Table of defect formation energy and maximum shift of a host atom for hydrogen interstitials

We calculated defect formation energy and maximum shift of a host atom for 18 hydrogen interstitials. The method was MACE-MPA-0+D3(BJ). The program was MACE. The results are listed below.

| crystal | crystal structure | defect | defect formation energy (eV) | max. shift of a host atom (Å) |
|---|---|---|---|---|
| Si3N4 | I-43d | H interstitial, cell of 29 atoms | 0.22 | 0.090 |
| Si2CN4 | Aea2 | H interstitial, cell of 29 atoms | -0.07 | 0.226 |
| MgZn3O4 | P3m1 | H interstitial, cell of 33 atoms | 0.87 | 0.725 |
| ZrNCl | R-3m | H interstitial, cell of 25 atoms | 1.08 | 0.089 |
| FeS2 | Pnnm | H interstitial, cell of 25 atoms | 1.20 | 0.066 |
| GaSe | P-6m2 | H interstitial, cell of 33 atoms | 0.92 | 0.095 |
| K4NaCl5 | I4/m | H interstitial, cell of 31 atoms | 1.80 | 0.224 |
| MgZnSe2 | R-3m | H interstitial, cell of 29 atoms | 0.97 | 0.378 |
| SiO2 | rutile | H interstitial, cell of 49 atoms | 1.17 | 0.165 |
| Sb4Te5Se | Cm | H interstitial, cell of 31 atoms | 0.53 | 0.241 |
| Cs2Se | Pnma | H interstitial, cell of 25 atoms | 1.04 | 0.262 |
| GaAlP2 | P-4m2 | H interstitial, cell of 33 atoms | 1.23 | 0.700 |
| WMoTe2S2 | P-6m2 | H interstitial, −0.75% biaxial strain in the (0001) plane, cell of 25 atoms | 0.12 | 0.040 |
| TeO2 | P4_12_12 | H interstitial, cell of 25 atoms | -0.33 | 0.262 |
| Al2O3 | R-3 | H interstitial, cell of 71 atoms | 0.54 | 0.310 |
| WMoSe4 | P-6m2 | H interstitial, cell of 25 atoms | 0.55 | 0.130 |
| BAs | wurtzite | H interstitial, cell of 37 atoms | 1.03 | 0.159 |
| MgZnCd4Se6 | Pm | H interstitial, cell of 25 atoms | 1.24 | 0.530 |

Sorting by maximum shift of a host atom gives no clear order in defect formation energy. The mean defect formation energy is 0.11 eV for the 3 crystals that contain tellurium. For the remaining crystals it is 0.92 eV.

Each defect energy assumes exchange of atoms with the pure elements. No charged defects are considered.